### Summary of calculated mean nearest-neighbour distance and bulk modulus in crystals that contain lead

We calculated the mean nearest-neighbour distance and bulk modulus of 15 crystals that contain lead with LDA, using GPAW, and collect the results here. The mean atomic mass is included for reference and follows from the formula, not from any calculation.

```
crystal,mean atomic mass (u),mean nearest-neighbour distance (Å),bulk modulus (GPa)
Hg3PbF8 (Pm-3m),80.08,2.39,112.6
NbAlPb2O6 (Fm-3m),63.03,2.08,199.8
SnPb3Te2Se2 (I4/mmm),144.18,3.06,54.1
LaPd2Pb (P4/mmm),139.74,3.01,103.0
Ba2ZrPbO6 (P4/mmm),66.91,2.24,156.1
WMoPb2O8 (I-4),68.52,1.89,84.6
PbClF (P4/nmm),87.22,2.66,66.0
Sn3PbTe2Se2 (I4/mmm),122.06,3.04,52.4
PbS (rock salt),119.63,2.92,65.6
BaW2PbO8 (I-4),70.02,1.91,78.2
BaPbO3 (cubic perovskite),78.51,2.29,132.3
SnPb3 (Cu3Au type),185.08,3.42,54.5
YZnPb (half-Heusler),120.50,2.84,64.5
PbTiO3 (cubic perovskite),60.61,2.10,206.0
Pd3Pb (Cu3Au type),131.62,2.83,177.1
```

The bulk modulus spans from 52.4 GPa for Sn3PbTe2Se2 to 206.0 GPa for PbTiO3. On the whole, a higher mean atomic mass goes with a lower bulk modulus, but not in every case.

Compare Pd3Pb and BaW2PbO8. The mean atomic mass is higher for Pd3Pb (131.62 u against 70.02 u), but the bulk modulus of Pd3Pb is higher (177.1 GPa against 78.2 GPa), contrary to the trend. The 3 crystals that contain tin have a mean bulk modulus of 53.7 GPa, and the others one of 120.5 GPa.